# Computed ionisation energy, electron affinity and band gap for films with (11-20) faces that contain germanium

The table lists the ionisation energy, electron affinity and band gap of 14 films with (11-20) faces that contain germanium, calculated with PBE in GPAW.

<table>
<tr><th>crystal</th><th>crystal structure</th><th>film</th><th>ionisation energy (eV)</th><th>electron affinity (eV)</th><th>band gap (eV)</th></tr>
<tr><td>ZnGeN2(11-20)</td><td>P3m1</td><td>6.4 Å</td><td>5.380</td><td>4.965</td><td>0.4</td></tr>
<tr><td>BeGeAs2(11-20)</td><td>R3m</td><td>9.7 Å</td><td>5.031</td><td>4.814</td><td>0.2</td></tr>
<tr><td>BeGeAsP(11-20)</td><td>R3m</td><td>7.6 Å</td><td>5.118</td><td>4.766</td><td>0.4</td></tr>
<tr><td>SnGeSiC(11-20)</td><td>P3m1</td><td>7.5 Å</td><td>4.541</td><td>4.386</td><td>0.2</td></tr>
<tr><td>Ge4SnC(11-20)</td><td>P3m1</td><td>3.9 Å</td><td>4.509</td><td>4.223</td><td>0.3</td></tr>
<tr><td>Ge2SnTeSe2(11-20)</td><td>P3m1</td><td>6.2 Å</td><td>4.864</td><td>4.210</td><td>0.7</td></tr>
<tr><td>GeSnTeSe(11-20)</td><td>R3m</td><td>6.3 Å</td><td>4.713</td><td>4.176</td><td>0.5</td></tr>
<tr><td>Ge2Sn(11-20)</td><td>P3m1</td><td>6.4 Å, H-capped</td><td>4.674</td><td>3.782</td><td>0.9</td></tr>
<tr><td>SiGe(11-20)</td><td>P-3m1</td><td>9.9 Å, H-capped</td><td>4.590</td><td>3.467</td><td>1.1</td></tr>
<tr><td>Mg4SiGe(11-20)</td><td>R-3m</td><td>4.5 Å</td><td>3.764</td><td>3.338</td><td>0.4</td></tr>
<tr><td>SiGeSn2(11-20)</td><td>R3m</td><td>4.3 Å, H-capped</td><td>4.904</td><td>3.129</td><td>1.8</td></tr>
<tr><td>Si3Ge(11-20)</td><td>R3m</td><td>3.9 Å, H-capped</td><td>5.087</td><td>2.961</td><td>2.1</td></tr>
<tr><td>Ge(11-20)</td><td>P6_3/mmc</td><td>4.1 Å, H-capped</td><td>5.415</td><td>2.773</td><td>2.6</td></tr>
<tr><td>NaGeN(11-20)</td><td>P6_3mc</td><td>6.2 Å</td><td>3.227</td><td>2.335</td><td>0.9</td></tr>
</table>

The band gap and the electron affinity tend to run in opposite directions: a larger band gap usually comes with a smaller electron affinity. ZnGeN2(11-20) and SnGeSiC(11-20) run against this tendency. The band gap is 0.4 eV for ZnGeN2(11-20) and 0.2 eV for SnGeSiC(11-20), but the electron affinity of ZnGeN2(11-20), 4.965 eV, is larger than that of SnGeSiC(11-20), 4.386 eV.